### Computed band gaps of selected crystals of three elements

The band gaps in this table were calculated for 8 crystals of three elements with LDA. The calculations were run in Quantum ESPRESSO. Before these calculations, the structures were relaxed with PBEsol. The mean atomic mass follows from the formula, so it is not a calculated result.

```
crystal            band gap (eV)  mean atomic mass (u)
MgNiO2 (P4/mmm)             0.00                    29
Ti3Cu2Mo (P4/mmm)           0.00                    61
TaPO4 (Cmmm)                0.00                    46
TaWSi4 (Cmmm)               0.00                    80
GaAlAs2 (R3m)               0.78                    62
K2PtCl6 (P4/mnc)            1.65                    54
PbH2O2 (Cm)                 2.29                    48
Rb2CaH4 (I4/mmm)            2.95                    31
```

In this table, the band gap and the mean atomic mass show no clear relation to each other.